Listed below are 12 crystals that contain gallium. Their effective hole mass and minimum direct gap were calculated in SIESTA with LDA. Geometries come from a relaxation with PBEsol.

| crystal | hole mass (mₑ) | minimum direct gap (eV) |
|---|---|---|
| Al3Ga2As4P (I-4m2) | 0.2 | 1.17 |
| Al2GaBAs4 (Cm) | 0.2 | 0.35 |
| AlGaInP3 (P3m1) | 0.2 | 1.00 |
| Ga2AgAuS4 (P222_1) | 0.2 | 0.51 |
| AlGa5P6 (P3m1) | 0.3 | 1.33 |
| Ga5In2N7 (I-4m2) | 0.3 | 0.89 |
| Al2GaInP4 (R3m) | 0.3 | 1.17 |
| AlGaP2Se8 (C2) | 0.4 | 1.38 |
| Y4GaN5 (R-3m) | 0.5 | 1.01 |
| Sc2AlGa3PN5 (P3) | 0.6 | 2.23 |
| Al3Ga4N7 (R3m) | 0.6 | 2.53 |
| ScAlGa2N4 (P-42m) | 1.6 | 3.03 |

Mostly, a crystal with a larger minimum direct gap also has a larger effective hole mass. For Al3Ga2As4P the minimum direct gap is larger than for Ga5In2N7 (1.17 eV, 0.89 eV), but the effective hole mass is smaller (0.2 mₑ, 0.3 mₑ).